# Films that contain arsenic: work function and density of states near the Fermi level

Calculated values (LDA, SIESTA 5.4.2) of the work function and density of states near the Fermi level are tabulated for 7 films that contain arsenic. Prior to these calculations, all structures had been relaxed with r2SCAN.

\begin{tabular}{lrrrr}
\hline
crystal & crystal structure & film & work function (eV) & DOS within 0.2 eV of the Fermi level (states/eV per atom) \\
\hline
RuAs(001) & Pnma & 6.3 Å & 5.116 & 0.812 \\
GaNiPdAs(010) & Pmn2\_1 & 16.9 Å & 5.030 & 0.466 \\
In2AsP(11-20) & R-3m & 3.9 Å & 4.740 & 0.266 \\
MoAs2(010) & C2/m & 9.8 Å & 4.721 & 0.548 \\
CuAsS(100) & Pnma & 22.5 Å & 4.524 & 0.042 \\
Hf4BiAsP2(11-20) & P-6m2 & 9.3 Å & 4.081 & 0.422 \\
CaAs(10-10) & P-62m & 11.3 Å & 3.041 & 0.256 \\
\hline
\end{tabular}

The density of states near the Fermi level of RuAs(001), 0.812 states/eV per atom, is the highest density of states near the Fermi level in the table. At the other end stands CuAsS(100) with 0.042 states/eV per atom. The density of states near the Fermi level and the work function tend to increase together. Against the tendency, the work function of MoAs2(010) is smaller than that of GaNiPdAs(010) (4.721 eV against 5.030 eV), although MoAs2(010) has the higher density of states near the Fermi level (0.548 states/eV per atom against 0.466 states/eV per atom).